# Calculated values of mean nearest-neighbour distance and surface energy across films with (11-20) faces that contain sulfur

For 16 films with (11-20) faces that contain sulfur, we calculated the mean nearest-neighbour distance and surface energy with MACE-MPA-0, using MACE, and the results are collected in the table below.

| crystal | crystal structure | film | mean nearest-neighbour distance (Å) | surface energy (J/m²) |
|---|---|---|---|---|
| CsLuS2(11-20) | R-3m | 4.0 Å | 2.8284 | 0.34 |
| Cd4TeS3(11-20) | R-3m | 5.8 Å | 2.7361 | 0.47 |
| Cd5Se2S3(11-20) | R-3m | 5.9 Å | 2.7187 | 0.52 |
| Cd2SeS(11-20) | R3m | 4.3 Å | 2.5300 | 0.22 |
| KCrS2(11-20) | R-3m | 7.2 Å | 2.5224 | 0.47 |
| Mg2SeS(11-20) | R-3m | 7.5 Å | 2.5088 | 0.62 |
| CdSnS3(11-20) | R-3 | 6.6 Å | 2.4909 | 0.20 |
| ScAgS2(11-20) | R3m | 7.5 Å | 2.4472 | 0.47 |
| MgCdSeS(11-20) | P3m1 | 4.2 Å | 2.4424 | 0.30 |
| LiNbS2(11-20) | P6_3/mmc | 6.7 Å | 2.4334 | 1.19 |
| ZnCdHgS3(11-20) | P3m1 | 6.0 Å | 2.4282 | 0.28 |
| LiDyS2(11-20) | R-3m | 3.9 Å | 2.4079 | 0.68 |
| ZnHgS2(11-20) | R3m | 7.9 Å | 2.3807 | 0.21 |
| MgZn3Se2S2(11-20) | P3m1 | 5.9 Å | 2.3687 | 0.33 |
| GaCuS2(11-20) | P3m1 | 3.8 Å | 2.2268 | 0.23 |
| Al2CS(11-20) | R3m | 5.2 Å | 1.9980 | 1.20 |

Among these crystals, Al2CS(11-20) has the highest surface energy at 1.20 J/m², while CdSnS3(11-20) has the lowest at 0.20 J/m². No clear connection between the mean nearest-neighbour distance and the surface energy emerges from these values. ScAgS2(11-20) and LiNbS2(11-20) have nearly the same mean nearest-neighbour distance (2.4472 Å and 2.4334 Å), but their surface energy differs clearly, at 0.47 J/m² and 1.19 J/m².